Calculated minimum direct gaps for crystals that contain germanium

Using VASP and the optB86b-vdW method, we computed the minimum direct gaps for 9 crystals that contain germanium, and the table gathers them in one place. These calculations start from structures that had already been relaxed, using r2SCAN+rVV10 rather than the method applied here. The mean atomic mass in the table is not a result of the calculations. It follows directly from the chemical formula.

```
crystal           mean atomic mass (u)  minimum direct gap (eV)
GeBiSbTe4 (R3m)                 130.54                    0.523
ScGeSbSe4 (R3m)                  79.32                    0.212
Ge7SnSe8 (Cm)                    78.68                    0.817
GeSnPb2F8 (P4mm)                 63.14                    3.551
GeSnS3 (P2_1/c)                  57.50                    1.637
HfTi2GeS8 (Pmm2)                 50.28                    0.314
Sr2GeSnF8 (P4mm)                 43.21                    3.769
HfTi2GeO8 (Pmm2)                 39.57                    2.306
Ca2GeSnF8 (P4mm)                 35.29                    3.836
```

There is a general tendency in the table for a larger minimum direct gap to go along with a lower mean atomic mass. The tendency does not hold everywhere. Compared with HfTi2GeS8, Ge7SnSe8 has a larger minimum direct gap (0.817 eV against 0.314 eV) but a higher mean atomic mass (78.68 u against 50.28 u). Of all the crystals in the table, Ca2GeSnF8 has the largest minimum direct gap, at 3.836 eV, and ScGeSbSe4 has the smallest, at 0.212 eV. Of the crystals in the table, 3 contain fluorine. Their mean minimum direct gap is 3.719 eV, against 0.968 eV for the others.